Substitution energy, distance to the site's neighbours and change in volume per atom of point defects in crystals that contain tungsten

The table below lists the substitution energy, distance to the site's neighbours and change in volume per atom of 9 point defects in crystals that contain tungsten, as calculated with PET-OMAD-S in UPET 0.3.1.

| crystal | crystal structure | defect | substitution energy (eV) | mean distance to neighbours (Å) | change in volume (%) |
|---|---|---|---|---|---|
| HfWO5 | Pmma | Mo-doped, cell of 28 atoms | 1.035 | 1.9017 | -0.2 |
| ReW2O9 | Cmmm | Nb-doped, cell of 24 atoms | -1.088 | 1.9732 | 0.8 |
| IrWO5 | Amm2 | Ta-doped, cell of 28 atoms | -2.442 | 1.9767 | 0.7 |
| Ba2MgWO6 | Fm-3m | Ta-doped, cell of 40 atoms | -1.274 | 1.9914 | 0.5 |
| WSi2 | I4/mmm | Ta-doped, cell of 27 atoms | -0.107 | 2.6280 | 0.8 |
| TaWMoP3 | P3m1 | Zr-doped, cell of 24 atoms | -0.635 | 2.5615 | 1.2 |
| WMoSi4C6 | P3m1 | Al-doped, cell of 48 atoms | 0.827 | 1.9820 | 0.8 |
| WO3 | P4/ncc | Nb-doped, cell of 32 atoms | -0.166 | 1.9812 | 1.0 |
| TaWSi4 | Cmmm | Nb-doped, cell of 36 atoms | -0.274 | 2.6433 | 0.0 |

The largest change in volume per atom in the table belongs to Zr-doped TaWMoP3 (1.2 %), the smallest to Mo-doped HfWO5 (-0.2 %). No consistent relation between the distance to the site's neighbours and the change in volume per atom can be seen in these data. These are neutral defects. Their energies are referenced to atoms exchanged with the pure elements.